**Calculated values of density, elastic constant C12, volume per atom and shear modulus: crystals of space group R3m that contain phosphorus**

The table lists the density, elastic constant C12, volume per atom and shear modulus of 9 crystals of space group R3m that contain phosphorus, calculated with PBE+D3(BJ) in CP2K.

```
crystal    density (g/cm³)  C12 (GPa)  volume per atom (Å³)  shear modulus (GPa)
CdSnBiP               6.26       36.7                  31.2                11.52
CdSnSbP               5.30       38.1                  30.0                17.80
GaInSbP               5.08       36.9                  27.5                30.24
CdSnAsP               5.13       47.2                  27.3                20.33
GaInAsP               4.93       41.4                  24.5                35.76
Al5As3P2              3.21       48.8                  21.8                44.24
Al2GaInP4             3.49       50.8                  21.6                43.66
Al4AsP3               2.74       52.9                  20.9                46.71
GaAlP2                3.24       52.4                  20.3                50.69
```

Crystals with a larger volume per atom generally have a lower elastic constant C12, though not without exception. CdSnSbP and GaInSbP run against this trend. The volume per atom of CdSnSbP is larger (30.0 Å³ versus 27.5 Å³), while its elastic constant C12 is higher (38.1 GPa versus 36.9 GPa). Averaged over the 4 crystals that contain aluminium, the elastic constant C12 is 51.2 GPa, compared with 40.1 GPa for the others. With nearly identical volume per atom (27.5 Å³ for GaInSbP, 27.3 Å³ for CdSnAsP), the two crystals still show a clear difference in elastic constant C12: 36.9 GPa and 47.2 GPa respectively.